This report covers 9 hydrogen interstitials in crystals that contain antimony. Their defect formation energy and maximum shift of a host atom were obtained from PET-OMat-S calculations carried out in UPET 0.3.1 and are given in the following table.

| crystal | crystal structure | defect | defect formation energy (eV) | max. shift of a host atom (Å) |
|---|---|---|---|---|
| La5Sb3 | P6_3/mcm | H interstitial, cell of 33 atoms | -0.72 | 0.044 |
| Ti3Sb | Pm-3n | H interstitial, cell of 33 atoms | -0.70 | 0.049 |
| CaCuSb | P6_3/mmc | H interstitial, cell of 25 atoms | 0.26 | 0.279 |
| PbSb2O6 | P-31m | H interstitial, cell of 28 atoms | 0.26 | 0.259 |
| GaInSbP | R3m | H interstitial, cell of 29 atoms | 0.40 | 0.913 |
| Ga2In3Sb2As3 | R3m | H interstitial, cell of 31 atoms | 0.64 | 0.532 |
| In4SbAs3 | Cm | H interstitial, cell of 33 atoms | 0.76 | 0.572 |
| AlIn2Sb2As | P3m1 | H interstitial, +2% biaxial strain in the (0001) plane, cell of 25 atoms | 0.84 | 0.504 |
| AlSb | wurtzite | H interstitial, +0.8% biaxial strain in the (0001) plane, cell of 37 atoms | 1.01 | 0.629 |

The largest maximum shift of a host atom in the table belongs to the H interstitial in GaInSbP (0.913 Å), the smallest to the H interstitial in La5Sb3 (0.044 Å). A higher defect formation energy is, for the most part, accompanied by a larger maximum shift of a host atom. The comparison of the H interstitial in AlIn2Sb2As with the H interstitial in GaInSbP runs against this tendency. Although the defect formation energy of the H interstitial in AlIn2Sb2As is higher, at 0.84 eV compared with 0.40 eV, its maximum shift of a host atom of 0.504 Å is smaller than the 0.913 Å of the H interstitial in GaInSbP. For the 4 entries that contain indium, the mean maximum shift of a host atom amounts to 0.630 Å, as against 0.252 Å for the remainder.